## Crystals of space group R-3c that contain oxygen: band gap and formation energy

Using VASP, the band gap and formation energy were calculated at the PBEsol level for 17 crystals of space group R-3c that contain oxygen, and the values are summarised in the following table. The mean atomic mass given in the table is derived from the composition alone and is not a result of the calculations.

| crystal | band gap (eV) | formation energy (eV/atom) | mean atomic mass (u) |
|---|---|---|---|
| NdAlO3 | 0.3 | -3.370 | 43.84 |
| LuBO3 | 5.0 | -3.141 | 46.76 |
| TiBO3 | 0.0 | -2.683 | 21.33 |
| Ca3TiNiO6 | 1.0 | -2.679 | 29.34 |
| LaCoO3 | 0.0 | -2.368 | 49.17 |
| SrSnO3 | 1.9 | -2.347 | 50.87 |
| ScCoO3 | 0.3 | -2.262 | 30.38 |
| Ba4PtO6 | 1.7 | -2.201 | 76.40 |
| NaSr3IrO6 | 0.0 | -2.185 | 52.19 |
| TiBiO3 | 0.0 | -2.148 | 60.97 |
| TaHO3 | 2.4 | -2.133 | 45.99 |
| Sr3NiIrO6 | 0.0 | -1.978 | 55.43 |
| Cs6Br4O | 2.0 | -1.702 | 103.01 |
| LiZn3SbO6 | 1.5 | -1.473 | 38.26 |
| NaNO3 | 3.0 | -1.062 | 17.00 |
| NiBiO3 | 0.0 | -1.050 | 63.13 |
| Ni2O3 | 0.0 | -0.885 | 33.08 |

At -0.885 eV/atom, the formation energy of Ni2O3 is the highest in the set. The lowest value, -3.370 eV/atom, belongs to NdAlO3. No clear relationship between the formation energy and the mean atomic mass is apparent in this table. NaNO3 and NiBiO3 are almost indistinguishable in formation energy (-1.062 eV/atom against -1.050 eV/atom), yet their mean atomic mass differs substantially, being 17.00 u for NaNO3 and 63.13 u for NiBiO3.